## Computed volume per atom, formation energy and density for crystals that contain titanium

We calculate the volume per atom, formation energy and density of 12 crystals that contain titanium with PET-OMat-S, using UPET, and collect the results in the table below. The mean atomic mass is fixed by the formula and needs no calculation.

```
crystal,structure,mean atomic mass (u),volume per atom (Å³),formation energy (eV/atom),density (g/cm³)
HfTi5Cr2N8,I4/mmm,39.62,9.8,-1.4358,6.74
TiTa3C4,Pmmm,79.85,11.0,-0.7420,12.05
Ti4CN2,I4/mmm,33.07,11.1,-1.3554,4.94
TiNbC2,P-6m2,41.20,11.3,-0.1497,6.05
Ti3C2,P6_3/mmc,33.52,12.4,-0.7394,4.51
TiAl2Ni,P4/mmm,40.13,14.0,-0.5515,4.75
TiS,WC type,39.96,14.9,-1.4796,4.45
HfTiSiGe,P2_1/m,81.77,16.7,-0.6969,8.11
Ti2PdPtGe4,Pm,85.97,17.0,-0.4346,8.41
ZrTiSiGe,P2_1,59.95,17.0,-0.7575,5.86
ZrTiGe2,Pmma,71.09,17.9,-0.5306,6.60
BaTiGa4,P6/mmm,77.35,22.2,-0.2884,5.79
```

The data show a broad trend in which the mean atomic mass is higher where the density is higher. Compared with BaTiGa4, HfTi5Cr2N8 has a higher density (6.74 g/cm³ against 5.79 g/cm³) but a lower mean atomic mass (39.62 u against 77.35 u), contrary to the trend. HfTi5Cr2N8 has the lighter atoms, yet BaTiGa4 has the lower density. This follows from the volumes per atom, 22.2 Å³ for BaTiGa4 and 9.8 Å³ for HfTi5Cr2N8: dividing mass by volume per atom gives the lower density for BaTiGa4. Whether each of these crystals can actually be made lies outside what these calculations show, and some exist only on paper.